Computed elastic constant C11, minimum optical phonon frequency and transverse speed of sound across crystals of space group R-3m

Each of the 9 crystals of space group R-3m in the table was calculated with MACE-MPA-0 in MACE 0.3.16, and the rows give the resulting elastic constant C11, minimum optical phonon frequency and transverse speed of sound.

| crystal | C11 (GPa) | min. optical phonon at Γ (cm⁻¹) | transverse speed of sound (km/s) |
|---|---|---|---|
| Nb2FePt3 | 370 | -51 | 2.7 |
| Hf3Sn3N8 | 298 | 43 | 3.0 |
| LaMgPO | 138 | 79 | 3.3 |
| CsLi6BiO6 | 162 | 80 | 3.4 |
| Sc3S2 | 148 | 122 | 3.8 |
| CaZrP2 | 154 | 135 | 3.8 |
| LuZrN2 | 430 | 123 | 4.1 |
| TaNb3C4 | 584 | 93 | 4.5 |
| TiV2C2 | 455 | 172 | 4.9 |

In most pairs of crystals, the one with the higher transverse speed of sound also has the higher minimum optical phonon frequency. The transverse speed of sound of TaNb3C4 is higher than that of CaZrP2, 4.5 km/s compared with 3.8 km/s, and still its minimum optical phonon frequency is lower: 93 cm⁻¹ for TaNb3C4, 135 cm⁻¹ for CaZrP2.

When the table shows a negative phonon frequency, this is an imaginary frequency written in the usual way. It indicates that the structure is not stable in this form.